The table below lists the lattice parameter c and band gap of 10 crystals of space group P2_12_12_1 that contain oxygen, all calculated with r2SCAN in the unnamed plane-wave code.

```
crystal    c (Å)  band gap (eV)
Rb2PbO2  11.3057           2.77
Rb2SnO2  11.2710           2.54
KSi2BO6  10.4447           6.19
Na2PbO2   9.7825           2.70
HfTiO4    9.4934           3.02
TiSnO4    9.4604           3.12
TiVO4     9.1105           0.28
TeO2      8.7845           3.49
Li2PbO2   8.5165           2.46
SeO2      8.0844           3.79
```

The largest band gap in the table belongs to KSi2BO6 (6.19 eV), and the smallest to TiVO4 (0.28 eV). As far as this table goes, knowing the band gap of a crystal tells one little about its lattice parameter c.